A table of crystals of space group P4/mmm with their bulk modulus, mean nearest-neighbour distance and density

We calculated the bulk modulus, mean nearest-neighbour distance and density for 9 crystals of space group P4/mmm with PBE in SIESTA. The results are given in the table. The mean atomic mass in the table was not a result of the calculations but followed directly from the formula.

| crystal | bulk modulus (GPa) | mean nearest-neighbour distance (Å) | mean atomic mass (u) | density (g/cm³) |
|---|---|---|---|---|
| FeNi | 199.1 | 2.52 | 57.27 | 8.43 |
| SnPbF4 | 78.6 | 2.55 | 66.98 | 6.46 |
| YCd4AsO4 | 81.9 | 2.36 | 67.75 | 6.40 |
| NaPbO2 | 90.7 | 2.32 | 65.55 | 7.48 |
| La2PN | 81.3 | 2.87 | 80.70 | 5.66 |
| GeSiC2 | 187.2 | 2.13 | 31.18 | 5.36 |
| ZnAgPt2 | 172.1 | 2.79 | 140.85 | 14.95 |
| NaSb | 33.0 | 3.31 | 72.38 | 4.51 |
| Si2GeSn | 67.9 | 2.74 | 61.88 | 4.94 |

As a rule, though not without exceptions, the crystals with the larger mean nearest-neighbour distance were also those with the higher mean atomic mass. For Si2GeSn compared with YCd4AsO4, the tendency was reversed. The mean nearest-neighbour distance was 2.74 Å against 2.36 Å, while the mean atomic mass was 61.88 u against 67.75 u, so Si2GeSn had the larger mean nearest-neighbour distance and still the lower mean atomic mass. Of all entries, NaSb had the largest mean nearest-neighbour distance (3.31 Å) and GeSiC2 the smallest mean nearest-neighbour distance (2.13 Å).